## Exercise: band gap on the k-point mesh and formation energy for a set of crystals of space group P-3m1 that contain oxygen

The values in the table were not taken from experiment but calculated with PBE+U in VASP: they gave the band gap on the k-point mesh and formation energy of 10 crystals of space group P-3m1 that contain oxygen. Gaps under 0.1 eV are given as zero.

```
crystal      gap on the k-point mesh (eV)  formation energy (eV/atom)
K2Ni2Bi2O7                            2.0                       -1.36
TlFeMo2O8                             2.5                       -1.91
RbFeW2O8                              2.8                       -2.09
Na3V3O8                               1.9                       -2.37
Ba5V3Ni2O15                           0.0                       -2.58
KBa2V3O9                              0.4                       -2.65
Sr5V3Fe2O15                           0.0                       -2.67
Ca3TiMn2O9                            1.4                       -2.78
Sr3Nb2FeO9                            0.0                       -3.02
Eu5Nb4O15                             0.7                       -3.25
```

The table showed a tendency for the formation energy to be higher in crystals whose band gap on the k-point mesh was larger. This did not hold for Ca3TiMn2O9 and Ba5V3Ni2O15. Although the band gap on the k-point mesh was larger for Ca3TiMn2O9 (1.4 eV) than for Ba5V3Ni2O15 (0.0 eV), the formation energy of Ca3TiMn2O9 (-2.78 eV/atom) was lower than that of Ba5V3Ni2O15 (-2.58 eV/atom). Averaged over the 4 crystals that contain vanadium, the band gap on the k-point mesh was 0.6 eV. The remaining crystals averaged 1.6 eV.